Density of states near the Fermi level and formation energy calculated for crystals of space group C2/m that contain copper

Calculated values of the density of states near the Fermi level and formation energy for 8 crystals of space group C2/m that contain copper are summarized below. The calculations used LDA as implemented in SIESTA. The mean atomic mass is given for reference and follows from the formula, not from the calculations.

| crystal | DOS within 0.2 eV of the Fermi level (states/eV per atom) | formation energy (eV/atom) | mean atomic mass (u) |
|---|---|---|---|
| Co5Cu | 1.038 | 0.0672 | 60 |
| Ni2Cu5 | 0.497 | 0.0182 | 62 |
| Al4NiCu | 0.400 | -0.2203 | 38 |
| NiCu7 | 0.362 | 0.0031 | 63 |
| Al4CoCu | 0.316 | -0.2467 | 38 |
| Al4CuRh | 0.292 | -0.4284 | 46 |
| Al4CuRu | 0.213 | -0.3729 | 45 |
| AlCu | 0.194 | -0.2154 | 45 |

The formation energy and the density of states near the Fermi level broadly rise together: a higher formation energy usually goes with a higher density of states near the Fermi level. An example that departs from the trend is AlCu. Its formation energy of -0.2154 eV/atom lies above the -0.2467 eV/atom of Al4CoCu, yet its density of states near the Fermi level is lower: 0.194 states/eV per atom against 0.316 states/eV per atom.